Distance to the site's neighbours and change in volume per atom of indium-doped crystals

This table covers 8 indium-doped crystals. For each one it gives the distance to the site's neighbours and change in volume per atom. We calculated these with PBEsol, using the unnamed code.

| crystal | crystal structure | defect | mean distance to neighbours (Å) | change in volume (%) |
|---|---|---|---|---|
| CdPbSeS | R3m | In-doped, cell of 28 atoms | 2.72 | −0.8 |
| Si2Ge3Sn | P3m1 | In-doped, cell of 24 atoms | 2.57 | −0.5 |
| Mg3Sb2 | P-3m1 | In-doped, −1.5% biaxial strain in the (0001) plane, cell of 45 atoms | 3.09 | 0.6 |
| Sc4C3 | I-43d | In-doped, cell of 28 atoms | 2.28 | 0.7 |
| Zn3CdSe2S2 | Cm | In-doped, +2.4% biaxial strain in the (11-20) plane, cell of 32 atoms | 2.65 | 1.5 |
| Si3GeO8 | P2/m | In-doped, cell of 48 atoms | 2.05 | 3.8 |
| AlAg2BS4 | I-4 | In-doped, cell of 40 atoms | 2.43 | 4.0 |
| Si3N4 | P31c | In-doped, cell of 28 atoms | 2.04 | 4.8 |

In the table, the distance to the site's neighbours ranges from 2.04 Å for In-doped Si3N4 to 3.09 Å for In-doped Mg3Sb2. So In-doped Mg3Sb2 has the largest distance to the site's neighbours and In-doped Si3N4 the smallest distance to the site's neighbours. The change in volume per atom and the distance to the site's neighbours tend to move in opposite directions. A crystal with a larger change in volume per atom usually has a smaller distance to the site's neighbours. Compare In-doped Mg3Sb2 with In-doped CdPbSeS. The change in volume per atom is larger for In-doped Mg3Sb2 (0.6 %) than for In-doped CdPbSeS (−0.8 %). But the distance to the site's neighbours of In-doped Mg3Sb2 (3.09 Å) is larger than that of In-doped CdPbSeS (2.72 Å). We split the table into two groups. The 3 crystals that contain silicon have a mean distance to the site's neighbours of 2.22 Å. The others average 2.63 Å.